A comparison of maximum atomic spin moment and maximum shift of a host atom for boron vacancies in crystals that contain boron

This table gives calculated values of the maximum atomic spin moment and maximum shift of a host atom for 15 boron vacancies in crystals that contain boron, with every calculation done in VASP 6.6.1 at the PBEsol level.

\begin{tabular}{lrrrr}
\hline
crystal & crystal structure & defect & max. spin moment of an atom (μB) & max. shift of a host atom (Å) \\
\hline
CsRbB2C14 & Imm2 & B vacancy, cell of 35 atoms & 0.436 & 0.3 \\
AlB5N6 & R3 & B vacancy (site 1 of 3), cell of 47 atoms & 0.233 & 0.4 \\
B3BiO6 & C2 & B vacancy (4-fold site), cell of 29 atoms & 0.611 & 0.3 \\
Fe2B & I4/mcm & B vacancy, cell of 23 atoms & 1.849 & 0.0 \\
CoNiB & Fmmm & B vacancy, −2.4\% biaxial strain in the (100) plane, cell of 23 atoms & 0.995 & 0.0 \\
Li3BN2 & I4\_1/amd & B vacancy, cell of 23 atoms & 0.314 & 0.9 \\
InBO3 & R-3c & B vacancy, cell of 39 atoms & 0.740 & 0.0 \\
CeB6 & Pm-3m & B vacancy, cell of 27 atoms & 0.002 & 0.1 \\
FeNiB2 & P2\_1/m & B vacancy (site 2 of 2), cell of 31 atoms & 0.967 & 0.1 \\
Al3GaB2N6 & Cm & B vacancy (site 2 of 2), cell of 35 atoms & 0.310 & 0.5 \\
AlGa2BN4 & Pm & B vacancy, cell of 31 atoms & 0.441 & 0.5 \\
CrB2 & P6/mmm & B vacancy, cell of 23 atoms & 0.605 & 0.1 \\
AlInB4N6 & Cm & B vacancy (site 2 of 4), cell of 35 atoms & 0.235 & 0.6 \\
GaBO3 & R-3c & B vacancy, cell of 39 atoms & 0.704 & 0.0 \\
MnB2 & P6/mmm & B vacancy, cell of 23 atoms & 2.067 & 0.1 \\
\hline
\end{tabular}

The maximum atomic spin moment ranges from 0.002 μB for the B vacancy in CeB6, which has the smallest maximum atomic spin moment, up to 2.067 μB for the B vacancy in MnB2, which has the largest maximum atomic spin moment. The maximum shift of a host atom and the maximum atomic spin moment appear to be inversely linked, since a larger maximum shift of a host atom generally comes with a smaller maximum atomic spin moment in this set. One exception can be seen when comparing the B vacancy in AlGa2BN4 with the B vacancy in CeB6. Although the B vacancy in AlGa2BN4 has the larger maximum shift of a host atom (0.5 Å against 0.1 Å), its maximum atomic spin moment of 0.441 μB is larger than that of the B vacancy in CeB6, which is 0.002 μB.